# Calculated band gap and mean nearest-neighbour distance of films that contain gallium

The following table gives band gap and mean nearest-neighbour distance for 9 films that contain gallium. These are calculated values, obtained with VASP at the PBEsol level.

| crystal | crystal structure | film | band gap (eV) | mean nearest-neighbour distance (Å) |
|---|---|---|---|---|
| Ga5Sb4As(100) | I-4 | 4.8 Å | 0.000 | 2.6536 |
| Li3MgAl2Ga2(110) | – | 9 Å, Mg at the surface | 0.000 | 2.6779 |
| GaBi(110) | zinc blende | 4.5 Å | 0.598 | 2.7074 |
| Ga2AsP(11-20) | R3m | 9.8 Å | 0.744 | 2.3628 |
| Ga2InAsP2(010) | Cm | 8.0 Å | 1.129 | 2.3846 |
| GaInSb2(100) | Pmn2_1 | 4.4 Å | 1.281 | 2.6526 |
| AlGa2InSb4(11-20) | P3m1 | 4.4 Å | 1.329 | 2.6321 |
| Ga4CdAs4S(11-20) | R3m | 4.0 Å | 1.694 | 2.3719 |
| Ga2O3(10-11) | R-3c | 4.1 Å | 2.287 | 1.8058 |

GaBi(110) shows the largest mean nearest-neighbour distance in the table, at 2.7074 Å, whilst Ga2O3(10-11) shows the smallest, at 1.8058 Å. A larger mean nearest-neighbour distance tends to go with a smaller band gap, although not in every case. This does not hold for every pair. AlGa2InSb4(11-20) has the larger mean nearest-neighbour distance (2.6321 Å against 2.3628 Å for Ga2AsP(11-20)), yet its band gap is larger: 1.329 eV against 0.744 eV. Li3MgAl2Ga2(110) and GaInSb2(100) have nearly the same mean nearest-neighbour distance (2.6779 Å and 2.6526 Å) but clearly different band gaps (0.000 eV and 1.281 eV).